Here are 10 crystals that contain aluminium, and for each one we've got the minimum direct gap and effective hole mass, computed with GLLB-SC using GPAW. For the structures, we started from ones relaxed with PBEsol.

\begin{tabular}{lrrr}
\hline
crystal & structure & minimum direct gap (eV) & hole mass (mₑ) \\
\hline
AlGa2InP4 & P-4m2 & 2.4 & 0.28 \\
Al2AsP & P3m1 & 3.3 & 0.39 \\
Al2InAs3 & Imm2 & 2.1 & 0.25 \\
Al2InSb3 & Imm2 & 1.7 & 0.17 \\
AlGa2As3 & I-4m2 & 1.6 & 0.17 \\
ScAlGa2N4 & P-42m & 4.6 & 1.83 \\
Al2GaInSe6 & Pm & 2.0 & 0.80 \\
Al2Ga2AsP3 & Pm & 2.3 & 0.35 \\
ScAl2GaN4 & P-42m & 5.3 & 2.27 \\
AlGaInB5N8 & Pm & 4.1 & 1.00 \\
\hline
\end{tabular}

Take the 3 crystals that contain nitrogen: mean effective hole mass 1.70 mₑ. The others: mean effective hole mass 0.34 mₑ. There's a general trend here: the larger the minimum direct gap, the larger the effective hole mass, more or less. It doesn't hold for AlGa2InP4 compared with Al2GaInSe6. Its minimum direct gap is larger (2.4 eV against 2.0 eV), yet its effective hole mass, at 0.28 mₑ, is smaller than that of Al2GaInSe6, at 0.80 mₑ.